Overview of band gap, ionisation energy and electron affinity for films that contain germanium

You'll find 7 films that contain germanium listed below together with their band gap, ionisation energy and electron affinity, each calculated with r2SCAN using the unnamed code. These calculations start from structures relaxed earlier with PBE.

| crystal | crystal structure | film | band gap (eV) | ionisation energy (eV) | electron affinity (eV) |
|---|---|---|---|---|---|
| MgGeO3(001) | C2/m | 17.2 Å | 1.96 | 6.6 | 4.63 |
| Zn3GeO4(11-20) | R3m | 8.5 Å | 1.28 | 5.8 | 4.47 |
| Si3Ge2Sn2C3(11-20) | R3m | 3.6 Å | 0.91 | 5.0 | 4.08 |
| Si3GeSn2C4(11-20) | P3m1 | 3.4 Å | 1.05 | 4.9 | 3.81 |
| GeSn(010) | P2_1/m | 8.8 Å, H-capped | 0.83 | 4.7 | 3.83 |
| SiGe(010) | Amm2 | 9.9 Å, H-capped | 1.24 | 4.6 | 3.39 |
| Ge3C(11-20) | P-6m2 | 7.3 Å | 0.18 | 4.6 | 4.40 |

If you compare two crystals, the one with the higher ionisation energy usually has the larger band gap as well. Si3Ge2Sn2C3(11-20) has a higher ionisation energy than SiGe(010) (5.0 eV against 4.6 eV), but its band gap, 0.91 eV, is smaller than that of SiGe(010), 1.24 eV.